### Calculated band gaps of crystals of space group Imm2

With Quantum ESPRESSO 7.5, the band gaps were computed at the PBEsol level for 7 crystals of space group Imm2, which are collected in the following table. The geometries are those obtained from an earlier relaxation with PBE. Unlike the other columns, the mean atomic mass is determined by the composition alone and does not come from the calculations.

| crystal | mean atomic mass (u) | band gap (eV) |
|---|---|---|
| In2B3PN4 | 34.9 | 0.00 |
| Al3PN2 | 23.3 | 0.00 |
| CaZrSi2Sn2 | 70.8 | 0.00 |
| BaHfAl2O6 | 46.6 | 3.89 |
| MgHfAl2O6 | 35.3 | 3.92 |
| SrHfAl2O6 | 41.6 | 4.11 |
| CaHfAl2O6 | 36.9 | 4.20 |

When one element is exchanged for the next heavier member of its group, as in MgHfAl2O6 3.92 eV, CaHfAl2O6 4.20 eV, SrHfAl2O6 4.11 eV, BaHfAl2O6 3.89 eV, the band gap increases at some steps and decreases at others. Within this set of crystals, the band gap cannot be inferred from the mean atomic mass, since no clear connection between the two is present. Of the crystals listed, 4 contain oxygen. Their mean band gap is 4.03 eV, against 0.00 eV for the remaining entries. Calculated band gaps from PBEsol usually fall below the measured ones.